Zirconium vacancies: calculated defect formation energy and outward shift of the neighbours

This table gives the defect formation energy and outward shift of the neighbours for 11 zirconium vacancies. The values come from calculations with PBE, done in GPAW 26.7.0.

```
crystal	crystal structure	defect	defect formation energy (eV)	mean outward shift of neighbours (Å)
Zr3GeO8	I-42m	Zr vacancy (8-fold site), cell of 23 atoms	16.60	0.18
ZrSiO4	I4_1/a	Zr vacancy, cell of 23 atoms	16.48	0.15
BaZrO3	cubic perovskite	Zr vacancy, cell of 39 atoms	15.77	0.11
Zr2SiGeO8	Cmm2	Zr vacancy (site 2 of 2), cell of 23 atoms	14.91	0.12
ZrC	rock salt	Zr vacancy, cell of 31 atoms	8.98	0.11
Zr3CN2	I4/mmm	Zr vacancy (next to 4 C and 2 N), cell of 29 atoms	5.85	0.08
ZrMo2	cubic Laves	Zr vacancy, cell of 23 atoms	5.00	-0.01
ZrOs	CsCl type	Zr vacancy, cell of 31 atoms	4.50	0.04
ZrHfGe2S2	P4mm	Zr vacancy, cell of 23 atoms	3.44	0.00
ZrN	rock salt	Zr vacancy, cell of 31 atoms	3.04	0.07
Zr2Ag	I4/mmm	Zr vacancy, cell of 26 atoms	2.28	-0.05
```

The defect formation energy ranges from 2.28 eV for the Zr vacancy in Zr2Ag to 16.60 eV for the Zr vacancy in Zr3GeO8. As a tendency, the outward shift of the neighbours is larger in crystals whose defect formation energy is higher. This does not hold for every pair. The Zr vacancy in ZrMo2 does not fit the pattern when set beside the Zr vacancy in ZrN. Its defect formation energy is higher (5.00 eV against 3.04 eV). Its outward shift of the neighbours is smaller (-0.01 Å against 0.07 Å). The mean defect formation energy is 15.94 eV for the 4 crystals that contain oxygen. It is 4.73 eV for the remaining crystals.

Each defect is neutral. Its energy is given for atoms exchanged with the pure elements.